The density, maximum zone-centre phonon frequency without LO shift and minimum optical phonon frequency of 11 crystals that contain silicon are collected here. Each value is the result of a calculation with PET-MAD-S 1.6+D3(BJ) in UPET 0.3.1.

\begin{tabular}{lrrr}
\hline
crystal & density (g/cm³) & max. phonon at Γ, no LO shift (cm⁻¹) & min. optical phonon at Γ (cm⁻¹) \\
\hline
HfPdSi (Pnma) & 10.984 & 370.9 & 109 \\
Si2PbC3 (Imm2) & 6.643 & 863.6 & 153 \\
SiGe5N8 (F-43m) & 6.288 & 893.8 & 155 \\
SiSnC2 (P3m1) & 5.436 & 902.5 & 70 \\
Zr3Si3N8 (R-3m) & 5.167 & 911.2 & 146 \\
ZnSiO3 (C2/m) & 5.039 & 937.0 & 112 \\
Si3Ge3N8 (R3) & 4.781 & 927.4 & 176 \\
Mg2SiSnN4 (I-4) & 4.323 & 794.3 & 237 \\
SrGaSiH (P3m1) & 4.235 & 1122.8 & 132 \\
Si3As4 (P31c) & 3.987 & 435.4 & 59 \\
Mg4SiGe (P4/mmm) & 2.621 & 346.7 & 150 \\
\hline
\end{tabular}

Between the density and the maximum zone-centre phonon frequency without LO shift, this table shows no clear connection. At one end of the density column stands HfPdSi with 10.984 g/cm³. At the other end stands Mg4SiGe with 2.621 g/cm³.